## The effective hole masses of crystals of space group P6_3mc

Below you will find 7 crystals of space group P6_3mc. Their effective hole masses were calculated with LDA, and GPAW was the program used. One detail to keep in mind is that the crystal structures were relaxed with r2SCAN+D3(BJ) before these calculations were made. Only the mean atomic mass is not calculated here. It is simply derived from the formula of each crystal.

\begin{tabular}{lrr}
\hline
crystal & mean atomic mass (u) & hole mass (mₑ) \\
\hline
GaSe & 74.3 & 0.2 \\
GaInS2 & 62.2 & 0.3 \\
Ga2SeS & 62.6 & 0.3 \\
SnSeS & 76.6 & 0.7 \\
MoSeS & 69.0 & 0.8 \\
WTeSe & 130.1 & 1.0 \\
WAsBr & 112.9 & 1.2 \\
\hline
\end{tabular}

Among these crystals, WAsBr has the largest effective hole mass (1.2 mₑ). The smallest value, 0.2 mₑ, is found for GaSe. Next, compare effective hole mass and mean atomic mass. In this table, a larger effective hole mass usually goes along with a higher mean atomic mass. Exceptions do occur, such as GaInS2 compared with GaSe. With 0.3 mₑ against 0.2 mₑ, GaInS2 has the larger effective hole mass, but its mean atomic mass (62.2 u) is lower than that of GaSe (74.3 u). On average, the effective hole mass is 0.3 mₑ for the 3 crystals that contain gallium and 0.9 mₑ for the remaining ones.